## Calculated elastic constant C12, elastic constant C11, elastic constant C44 and mean nearest-neighbour distance for crystals that contain bromine

Using UPET 0.3.1 at the PET-OMat-S level, we computed the elastic constant C12, elastic constant C11, elastic constant C44 and mean nearest-neighbour distance of 14 crystals that contain bromine. The table collects these results.

| crystal | structure | C12 (GPa) | C11 (GPa) | C44 (GPa) | mean nearest-neighbour distance (Å) |
|---|---|---|---|---|---|
| In2Ni3PBr | R3m | 48 | 110.84 | 33.6 | 2.3530 |
| CuBr | zinc blende | 40 | 53.86 | 18.8 | 2.4692 |
| Cd2SbBr | R-3m | 39 | 35.90 | 4.0 | 3.0177 |
| Y2MgP2Br2 | R3m | 36 | 66.29 | 9.9 | 2.6361 |
| Cu3Ag2BrCl4 | R3m | 30 | 48.63 | 7.8 | 2.4105 |
| Mg2SbBr | R-3m | 27 | 63.36 | 3.0 | 2.9313 |
| Rb2CuPbBr6 | Fm-3m | 20 | 33.16 | 8.5 | 2.8995 |
| RbTaBr3 | P6_3/mmc | 17 | 19.60 | 7.9 | 2.9040 |
| In3BrCl2 | P-6m2 | 15 | 17.66 | 5.5 | 3.2489 |
| Na5BrCl4 | I4/mmm | 15 | 38.51 | 11.9 | 2.8338 |
| NaHgBr2 | R-3m | 14 | 29.14 | 7.8 | 3.0728 |
| Ca3AsBr3 | Pm-3m | 12 | 80.08 | 18.2 | 2.9820 |
| TlBr | rock salt | 6 | 34.28 | 3.5 | 3.3861 |
| ScAlBr6 | R-3 | 4 | 43.18 | 26.3 | 2.5555 |

Of the crystals in the table, TlBr has the largest mean nearest-neighbour distance, 3.3861 Å, and In2Ni3PBr has the smallest, 2.3530 Å. Crystals with a larger mean nearest-neighbour distance mostly have a lower elastic constant C44, although this is a tendency rather than a strict rule.

A counterexample is found in Ca3AsBr3 and Cu3Ag2BrCl4: 2.9820 Å against 2.4105 Å in mean nearest-neighbour distance, so Ca3AsBr3 has the larger mean nearest-neighbour distance, but 18.2 GPa against 7.8 GPa in elastic constant C44, so its elastic constant C44 is higher. Compare also In3BrCl2 with Mg2SbBr. With 3.2489 Å against 2.9313 Å, In3BrCl2 has the larger mean nearest-neighbour distance, while its elastic constant C44 is higher: 5.5 GPa for In3BrCl2 and 3.0 GPa for Mg2SbBr. With a mean nearest-neighbour distance of 3.0177 Å and 2.9820 Å, Cd2SbBr and Ca3AsBr3 are almost alike in this respect. Their elastic constant C44 is not: 4.0 GPa against 18.2 GPa.